The table lists the volume per atom and band gap of 14 crystals of space group R3m that contain tellurium, calculated with r2SCAN in the unnamed code. The mean atomic mass was not a calculated result but followed from the formula. Some of these crystals exist only on paper, and the calculations did not show whether all of them can be made.

| crystal | mean atomic mass (u) | volume per atom (Å³) | band gap (eV) |
|---|---|---|---|
| ZnAlSbTe | 85.43 | 29.0 | 1.62 |
| ZnInAsTe | 95.68 | 28.6 | 0.62 |
| ZnTe | 96.49 | 28.6 | 1.81 |
| GaHgSbTe | 129.92 | 31.9 | 0.00 |
| GaCdSbTe | 107.87 | 31.8 | 0.26 |
| InCuTe2 | 108.39 | 30.3 | 0.00 |
| Hg5Te2Se2S | 144.82 | 31.1 | 0.00 |
| AgTeCN | 65.37 | 29.5 | 2.01 |
| ZnInPTe | 84.69 | 27.1 | 0.90 |
| SnTeS | 92.79 | 28.0 | 0.00 |
| Sn4PbTe2S3 | 103.34 | 28.3 | 0.17 |
| Mg2ZnCd2Te5 | 97.68 | 33.3 | 1.57 |
| Mg2BeCd2Te5 | 92.04 | 32.1 | 1.96 |
| AlCdBiTe | 118.99 | 33.6 | 0.38 |

With almost equal mean atomic mass (95.68 u for ZnInAsTe, 96.49 u for ZnTe), the two differed clearly in band gap, at 0.62 eV and 1.81 eV. A higher mean atomic mass tended to go with a smaller band gap.

AlCdBiTe and SnTeS went against this. AlCdBiTe had the higher mean atomic mass, 118.99 u against 92.79 u, but its band gap, 0.38 eV, was larger than the 0.00 eV of SnTeS. Across the table, the 3 crystals that contain sulfur had a mean band gap of 0.06 eV, and the others one of 1.01 eV.